The table below lists the minimum direct gap, effective electron mass and volume per atom of 9 crystals of space group P-1, as I calculated them with PBE+D3(BJ) in VASP 6.6.1.

| crystal | minimum direct gap (eV) | electron mass (mₑ) | volume per atom (Å³) |
|---|---|---|---|
| LiBH8O7 | 4.1 | 2.4 | 7.6 |
| NaBH8O7 | 4.0 | 2.5 | 8.3 |
| V2O5 | 1.9 | 2.9 | 13.1 |
| P2S3 | 1.9 | 1.0 | 22.1 |
| As2S3 | 1.8 | 0.6 | 23.6 |
| Cs2SiTe4 | 1.3 | 0.7 | 42.7 |
| HgSbS3 | 0.9 | 0.2 | 25.6 |
| Re3Te2Se2Br | 0.8 | 1.1 | 24.8 |
| LiAgAu2Br8 | 0.6 | 0.9 | 26.7 |

- Where the volume per atom is larger, the minimum direct gap tends to be smaller.
- One deviation concerns Cs2SiTe4 and Re3Te2Se2Br: with 42.7 Å³ against 24.8 Å³, Cs2SiTe4 has the larger volume per atom, yet its minimum direct gap, 1.3 eV, is larger than the 0.8 eV of Re3Te2Se2Br.
- I split the table into the 3 crystals that contain oxygen and the others. The mean volume per atom is 9.7 Å³ for the first group and 27.6 Å³ for the second.
- In this table the largest volume per atom belongs to Cs2SiTe4, with 42.7 Å³, and the smallest volume per atom to LiBH8O7, with 7.6 Å³.